Calculated density, volume per atom and band gap of crystals of space group C2

The table below lists the density, volume per atom and band gap of 10 crystals of space group C2. All values were calculated with HSE06 in the unnamed code.

| crystal | density (g/cm³) | volume per atom (Å³) | band gap (eV) |
|---|---|---|---|
| TiNbSi3Ge | 5.7 | 14.569 | 0.00 |
| HfTiSi3Ge | 6.9 | 15.414 | 0.00 |
| Li2In4Bi2Se3S | 5.5 | 29.344 | 0.00 |
| ZnCd5Se6 | 6.1 | 24.818 | 0.89 |
| Cd2Sn2AsP3 | 5.0 | 26.179 | 0.92 |
| MgZnSi2Sb2As2 | 4.4 | 25.558 | 1.12 |
| Cd2Ge2AsP3 | 4.8 | 23.164 | 1.35 |
| Cd2Si2AsP3 | 4.3 | 21.890 | 1.92 |
| Ga2Cu2SeS3 | 4.7 | 19.706 | 1.94 |
| Al2Ag2SeS3 | 4.2 | 22.195 | 2.90 |

Crystals with a higher density tend to have a smaller band gap, though the trend has exceptions. The trend does not hold for ZnCd5Se6 compared with Li2In4Bi2Se3S. Although ZnCd5Se6 has the higher density, 6.1 g/cm³ against 5.5 g/cm³, its band gap of 0.89 eV is larger than the 0.00 eV of Li2In4Bi2Se3S. In Cd2Si2AsP3 1.92 eV, Cd2Ge2AsP3 1.35 eV, Cd2Sn2AsP3 0.92 eV, a single element moves down its group from one entry to the next, and each step brings a drop in the band gap. If you separate out the 3 crystals that contain germanium, their mean band gap comes to 0.45 eV. The remaining crystals have a mean of 1.38 eV.